### Crystals of space group Pnma: volume per atom and density of states near the Fermi level

For 11 crystals of space group Pnma, we calculated the volume per atom and density of states near the Fermi level with r2SCAN as implemented in VASP 6.6.1.

```
crystal,volume per atom (Å³),DOS within 0.2 eV of the Fermi level (states/eV per atom)
IrC,11.5,0.260
RuSi,13.5,0.652
RuGe,14.7,0.780
CoGe,12.8,0.771
YCu,21.5,0.661
AlCo,11.9,0.814
RhGe,15.1,0.447
InS,23.4,0.189
ThSi,24.4,0.578
PdB,10.7,0.330
ThPd,24.5,0.820
```

In this table, the density of states near the Fermi level and the volume per atom show no clear relation. RuSi and YCu have nearly the same density of states near the Fermi level, 0.652 states/eV per atom and 0.661 states/eV per atom, but their volume per atom differs clearly, 13.5 Å³ against 21.5 Å³.